**Density and volume per atom of crystals of two elements**

The density and volume per atom shown for these 12 crystals of two elements come from r2SCAN+rVV10 calculations run in VASP 6.6.1. No calculation is needed for the mean atomic mass, which the formula fixes.

| crystal | structure | mean atomic mass (u) | density (g/cm³) | volume per atom (Å³) |
|---|---|---|---|---|
| NaI | zinc blende | 75 | 2.9 | 43.3 |
| LaAg | CsCl type | 123 | 7.5 | 27.3 |
| BiS2 | P6_3/mmc | 91 | 6.2 | 24.3 |
| InPd | rock salt | 111 | 9.2 | 19.9 |
| PbO | P4/nmm | 112 | 9.3 | 19.8 |
| WS2 | CdI2 type | 83 | 7.6 | 18.1 |
| SnO | P4/nmm | 67 | 6.5 | 17.1 |
| SrO | NiAs type | 52 | 5.1 | 16.8 |
| SiO2 | R32 | 20 | 2.1 | 15.8 |
| Cu3Ge | P-6m2 | 66 | 8.6 | 12.8 |
| SnO2 | rutile | 50 | 6.9 | 12.1 |
| LiF | CsCl type | 13 | 2.8 | 7.8 |

As a rule, the volume per atom is larger where the mean atomic mass is higher, with some exceptions. PbO runs against this: its mean atomic mass is higher than that of NaI (112 u against 75 u), yet its volume per atom is smaller (19.8 Å³ against 43.3 Å³). The largest volume per atom is found for NaI and the smallest for LiF, with 43.3 Å³ and 7.8 Å³.